### Crystals of two elements: calculated basal-plane product of resistivity and mean free path and Drude plasma energy

Using LDA (VWN) as implemented in FLEUR, we computed the basal-plane product of resistivity and mean free path and Drude plasma energy of 7 crystals of two elements. The table below summarizes these values. Before these calculations, the structures had been relaxed with PBEsol. The column for mean atomic mass is derived from each formula and does not depend on the calculations.

```
crystal         mean atomic mass (u)  basal-plane product of resistivity and mean free path (×10⁻¹⁶ Ω m²)  Drude plasma energy (eV)
CuPt (WC type)                 129.3                                                                  6.8                      6.96
PdIr (P4/mmm)                  149.3                                                                  4.9                      7.72
PtIr (R-3m)                    193.7                                                                  4.2                      8.56
TiH2 (I4/mmm)                   16.6                                                                 15.6                      3.17
NiCu (P4/mmm)                   61.1                                                                  5.9                      5.89
LiMg (P4/mmm)                   15.6                                                                  9.9                      6.98
PtIr (P4/mmm)                  193.7                                                                  4.2                      8.68
```

In general, the basal-plane product of resistivity and mean free path is smaller where the mean atomic mass is higher, although the trend is not strict. An exception is CuPt: its mean atomic mass is higher than that of NiCu (129.3 u against 61.1 u), yet its basal-plane product of resistivity and mean free path is larger (6.8 ×10⁻¹⁶ Ω m² against 5.9 ×10⁻¹⁶ Ω m²). The 3 crystals that contain iridium have a mean basal-plane product of resistivity and mean free path of 4.4 ×10⁻¹⁶ Ω m², while the others average 9.6 ×10⁻¹⁶ Ω m².